Below are 6 crystals of three elements. For each, the density, formation energy and Fermi velocity were calculated with PBE, using VASP 6.6.1.

```
crystal	structure	density (g/cm³)	formation energy (eV/atom)	mean Fermi velocity (×10⁵ m/s)
CdSnN2	P3m1	6.6	0.3962	1.8
Co2NiAg	I4/mmm	9.4	0.3227	2.5
V2GeSn	P3m1	6.2	0.5624	3.0
MgCuSb	half-Heusler	5.7	-0.2795	6.7
BSbP2	P-4m2	4.4	0.1637	7.7
In2CO	P4/mmm	7.7	0.0317	7.9
```

The formation energy and the Fermi velocity tend to move in opposite directions. Where the formation energy is higher, the Fermi velocity is mostly lower. Compare V2GeSn and CdSnN2. The formation energy of V2GeSn is higher, at 0.5624 eV/atom against 0.3962 eV/atom. Yet its Fermi velocity is higher: 3.0 ×10⁵ m/s against 1.8 ×10⁵ m/s. The formation energy spans a range from −0.2795 eV/atom for MgCuSb to 0.5624 eV/atom for V2GeSn.